Maximum zone-centre phonon frequency without LO shift and lattice parameter a of crystals of space group Fm-3m, calculated

The table gives maximum zone-centre phonon frequency without LO shift and lattice parameter a of 6 crystals of space group Fm-3m. These are calculated values, obtained with PBE+U in SIESTA.

| crystal | max. phonon at Γ, no LO shift (cm⁻¹) | a (Å) |
|---|---|---|
| K2TaVO6 | 840 | 7.8556 |
| K2TaSbO6 | 831 | 8.0757 |
| HfTiPb2O6 | 796 | 8.1611 |
| K2TaBiO6 | 767 | 8.2964 |
| Cs2NaFeF6 | 464 | 8.7890 |
| Cs2NaBiF6 | 452 | 9.2503 |

Sorting by maximum zone-centre phonon frequency without LO shift instead of lattice parameter a turns the table exactly upside down. Mean maximum zone-centre phonon frequency without LO shift: 813 cm⁻¹ for the 3 crystals that contain potassium, 571 cm⁻¹ for the rest. These calculations do not show whether all of these crystals can be made. Some exist only on paper.